Calculations with PBE+U in VASP gave the net spin moment per atom outside the frozen 4f shells, volume per atom and formation energy of 13 crystals of space group P6/mmm shown in the table. Not all of these crystals are necessarily makeable. The calculations do not address this, and some crystals exist only on paper.

\begin{tabular}{lrrr}
\hline
crystal & net moment per atom, without frozen 4f (μB) & volume per atom (Å³) & formation energy (eV/atom) \\
\hline
GdHo3Ir14C6 & 0.29 & 14.33 & -0.010 \\
Sm3GdCo14C6 & 0.14 & 11.40 & -0.073 \\
EuTmAu8B2 & 0.64 & 18.66 & -0.139 \\
GdTbFe8B2 & 0.68 & 13.09 & -0.215 \\
GdTmFe8B2 & 0.69 & 12.98 & -0.226 \\
GdHoPd8C2 & 0.00 & 16.11 & -0.232 \\
PrEuPt8C2 & 0.58 & 16.75 & -0.252 \\
Gd2ErRh13C2 & 0.81 & 15.83 & -0.270 \\
EuTmNi8B2 & 0.58 & 12.52 & -0.355 \\
EuHoNi8B2 & 0.58 & 12.57 & -0.356 \\
Gd2ErNi11B4 & 0.79 & 12.02 & -0.452 \\
Sm2Gd3Si10 & 0.48 & 19.79 & -0.533 \\
EuErPd8B2 & 0.59 & 16.41 & -0.554 \\
\hline
\end{tabular}

The values of net spin moment per atom outside the frozen 4f shells give no clear indication of formation energy here.